Films with (10-10) faces and their mean nearest-neighbour distance and work function

Calculations with r2SCAN in the unnamed plane-wave code provide the mean nearest-neighbour distance and work function of 16 films with (10-10) faces, which are given in the table below.

| crystal | crystal structure | film | mean nearest-neighbour distance (Å) | work function (eV) |
|---|---|---|---|---|
| ThGaRh(10-10) | P-62m | 12.3 Å | 2.728 | 2.85 |
| NaCr2Ag3O4(10-10) | – | 10 Å, Na at the surface | 2.035 | 3.06 |
| MgSc2N(10-10) | P6_3/mmc | 13.9 Å | 2.416 | 3.22 |
| Y2CO(10-10) | R-3m | 6.0 Å | 2.231 | 3.46 |
| Ta2C(10-10) | CdI2 type | 10.7 Å | 2.153 | 3.67 |
| MgPb(10-10) | R-3m | 9.3 Å | 2.994 | 3.75 |
| LuS(10-10) | NiAs type | 9.4 Å | 2.680 | 3.76 |
| Li2Ga4PtRh(10-10) | R-3m | 3.8 Å | 2.522 | 3.83 |
| NbSiC2(10-10) | P6_3mc | 8.2 Å | 1.908 | 3.91 |
| Cu3AuSn4(10-10) | P-3m1 | 3.6 Å | 2.583 | 4.46 |
| MoN(10-10) | P6_3/mmc | 5.0 Å | 2.075 | 4.47 |
| Re2C(10-10) | P6_3/mmc | 5.0 Å | 2.036 | 4.73 |
| ZrTa2N3(10-10) | P-62m | 4.6 Å | 1.991 | 4.83 |
| Co2PdSi6(10-10) | P-3m1 | 9.8 Å | 2.281 | 5.03 |
| Os(10-10) | hcp | 11.9 Å | 2.648 | 5.13 |
| IrRu(10-10) | P-3m1 | 9.4 Å | 2.612 | 5.16 |

IrRu(10-10) shows the largest work function in the table (5.16 eV), while the smallest belongs to ThGaRh(10-10) (2.85 eV). No clear connection between the work function and the mean nearest-neighbour distance can be seen among these crystals.